**Bulk modulus, mean nearest-neighbour distance and elastic constant C33 for crystals that contain indium**

Calculated values of bulk modulus, mean nearest-neighbour distance and elastic constant C33 are reported here for 7 crystals that contain indium. They were obtained with VASP 6.6.1 at the optPBE-vdW level.

```
crystal  structure  bulk modulus (GPa)  mean nearest-neighbour distance (Å)  C33 (GPa)
InNi2Au     P4/mmm                 137                               2.7308        169
InAuPd2     P4/mmm                 131                               2.8767        177
InCuO2        R-3m                 119                               1.9500        302
InAgO2        R-3m                 108                               2.1344        278
InCu2Au     P4/mmm                 105                               2.7912        113
InAg2Au     P4/mmm                  82                               2.9599         97
MnIn2       P4/mmm                  58                               2.7793        147
```

There is a general tendency for the mean nearest-neighbour distance to decrease as the elastic constant C33 increases. A comparison of InAuPd2 and MnIn2 runs against this tendency. InAuPd2 has the higher elastic constant C33 of the two (177 GPa against 147 GPa), while its mean nearest-neighbour distance (2.8767 Å) is larger than that of MnIn2 (2.7793 Å).

The elastic constant C33 ranges from 97 GPa for InAg2Au to 302 GPa for InCuO2. The mean elastic constant C33 is 139 GPa for the 4 crystals that contain gold and 242 GPa for those that do not.